Crystals with the Heusler structure: formation energy and mean nearest-neighbour distance

This table contains calculated values of the formation energy and mean nearest-neighbour distance for 7 crystals with the Heusler structure. The calculations were made with rev-vdW-DF2 in VASP 6.6.1.

| crystal | formation energy (eV/atom) | mean nearest-neighbour distance (Å) |
|---|---|---|
| BeFeCo2 | −0.166 | 2.3436 |
| ZnCu2Pd | −0.162 | 2.5720 |
| Cu2AgRh | 0.125 | 2.6049 |
| CoRu2Sn | 0.167 | 2.6607 |
| FeRu2Sn | 0.027 | 2.6786 |
| LiPd2Sn | −0.651 | 2.7298 |
| LiIn2Sn | −0.088 | 3.1958 |

A mean nearest-neighbour distance of 3.1958 Å is calculated for LiIn2Sn, the largest value in the table. The smallest, 2.3436 Å, belongs to BeFeCo2. No clear relation between the formation energy and the mean nearest-neighbour distance is seen in this table.